For this report, 16 point defects in crystals that contain cobalt were studied. Their distance to the site's neighbours and change in volume per atom, as calculated with PET-OMat-S in UPET 0.3.1, are shown in the table.

| crystal | crystal structure | defect | mean distance to neighbours (Å) | change in volume (%) |
|---|---|---|---|---|
| Co3Ir2 | P-6m2 | 25% Ni | 2.554 | -3.082 |
| NbCo3 | P6_3/mmc | 25% V | 2.551 | -2.174 |
| HfCo | CsCl type | W-doped, cell of 32 atoms | 2.704 | -0.816 |
| Fe5Co4Pt | P4/mmm | 25% Ni | 2.624 | -0.030 |
| Zr2Co2BiSb | R3m | Pb-doped, cell of 24 atoms | 2.702 | 0.037 |
| Co2NiIr | P3m1 | 11.1% Li | 2.597 | 0.102 |
| FeCo | CsCl type | Mn-doped, cell of 32 atoms | 2.483 | 0.320 |
| Al2CoRh | P4/mmm | 25% Ni | 2.513 | 0.495 |
| FeCo2Si | Heusler | Al-doped, cell of 32 atoms | 2.483 | 0.596 |
| Co2NiSi6 | P-3m1 | 4.17% Ge | 2.575 | 0.809 |
| TiCoO3 | R-3 | Nb-doped, cell of 40 atoms | 2.033 | 1.000 |
| AlCo | P4/mmm | In-doped, −2% biaxial strain in the (001) plane, cell of 32 atoms | 2.536 | 1.789 |
| Co | P6_3/mmc | 25% Fe | 2.517 | 1.954 |
| Co3NiSi8 | Fmmm | Ru-doped, cell of 24 atoms | 2.415 | 3.323 |
| Co9S8 | Fm-3m | I-doped, cell of 34 atoms | 2.381 | 3.478 |
| Co2B | I4/mcm | 25% P | 2.203 | 5.868 |

Among these crystals, the change in volume per atom is largest for Co2B with 25% P (5.868 %) and smallest for Co3Ir2 with 25% Ni (-3.082 %). The distance to the site's neighbours and the change in volume per atom tend to move in opposite directions, so a larger distance to the site's neighbours usually comes with a smaller change in volume per atom. An exception is Pb-doped Zr2Co2BiSb: its distance to the site's neighbours is larger than that of Co3Ir2 with 25% Ni (2.702 Å against 2.554 Å), yet its change in volume per atom is larger (0.037 % against -3.082 %).